Crystals that contain zirconium: computed bulk modulus, mean nearest-neighbour distance and density

The following bulk modulus, mean nearest-neighbour distance and density of 16 crystals that contain zirconium were calculated with UPET at the PET-OMat-S level. Unlike the other columns, the mean atomic mass follows directly from the formula.

```
crystal          structure  mean atomic mass (u)  bulk modulus (GPa)  mean nearest-neighbour distance (Å)  density (g/cm³)
ZrSeS                  R3m                 67.42                39.5                               2.6180            4.427
Y2Zr3Hf2Ti            Fmm2                107.04                73.1                               3.1223            7.358
Zr6GeBi2             P-62m                115.33               100.1                               2.8758            8.366
ScZr5GaTe2            Amm2                 91.78               101.0                               2.8564            6.952
ZrNiSiGe            Pmn2_1                 62.66               101.2                               2.4676            6.683
Zr4Co4BiSb3          P-43m                 97.91               116.7                               2.6430            8.478
ZrTi2VSi4             Cmmm                 43.78               128.2                               2.5888            4.783
Zr2HfAl3Ni3           Amm2                 68.66               132.4                               2.5737            7.179
ZrHfTiPdSi4             Pm                 67.04               134.0                               2.5304            6.861
ZrC            zinc blende                 51.62               134.3                               2.2054            5.190
Sr2ZrMnO6           P4/mmm                 41.74               139.2                               2.1345            5.327
Zr2Hf4TiIrSi8           Pm                 85.07               150.0                               2.5562            8.506
ZrPt4MoSi6              Pm                 94.67               159.2                               2.4724           10.024
ZrHfV4H8               I-4                 34.40               159.8                               1.8351            6.891
ZrSi7C8               P3m1                 23.99               192.2                               1.9061            3.559
ZrWB4                P-6m2                 53.05               253.0                               1.9796            8.716
```

ZrWB4 has the highest bulk modulus in the table (253.0 GPa), and ZrSeS has the lowest bulk modulus (39.5 GPa). As a rule, though not strictly, the bulk modulus falls as the mean nearest-neighbour distance rises in this table.

Compare Zr2HfAl3Ni3 with ZrNiSiGe: the mean nearest-neighbour distance is 2.5737 Å against 2.4676 Å, while the bulk modulus is 132.4 GPa against 101.2 GPa, so the bulk modulus of Zr2HfAl3Ni3 is higher despite its larger mean nearest-neighbour distance. ZrSeS and Zr2HfAl3Ni3 have nearly the same mean nearest-neighbour distance (2.6180 Å and 2.5737 Å) but clearly different bulk moduli (39.5 GPa and 132.4 GPa).